## The band gap, mean nearest-neighbour distance, formation energy and density of crystals of three elements

Set out below are the band gap, mean nearest-neighbour distance, formation energy and density of 7 crystals of three elements. Every value was calculated with the unnamed code, using r2SCAN+D3(BJ)-ATM.

| crystal | band gap (eV) | mean nearest-neighbour distance (Å) | formation energy (eV/atom) | density (g/cm³) |
|---|---|---|---|---|
| RbSbF6 (R-3) | 6.3 | 2.02 | -2.81 | 4.23 |
| H16C11O2 (P-1) | 3.1 | 1.15 | -0.20 | 1.28 |
| SbI3F8 (P-1) | 2.0 | 1.99 | -1.79 | 4.14 |
| Al3AsP2 (P3m1) | 1.7 | 2.38 | -0.68 | 2.86 |
| LiAgO (I4/mmm) | 1.5 | 1.96 | -1.14 | 5.58 |
| CuSbCl4 (C2/m) | 0.8 | 2.58 | -0.78 | 3.64 |
| LaTiO3 (Pnma) | 0.0 | 2.09 | -3.56 | 6.39 |

There is a general tendency for the density to be lower in those crystals whose formation energy is higher. Compare LiAgO with RbSbF6. With -1.14 eV/atom against -2.81 eV/atom, LiAgO has a higher formation energy, yet its density of 5.58 g/cm³ is higher than the 4.23 g/cm³ of RbSbF6. No crystal in the table exceeds H16C11O2 in formation energy (-0.20 eV/atom), and none falls below LaTiO3 (-3.56 eV/atom).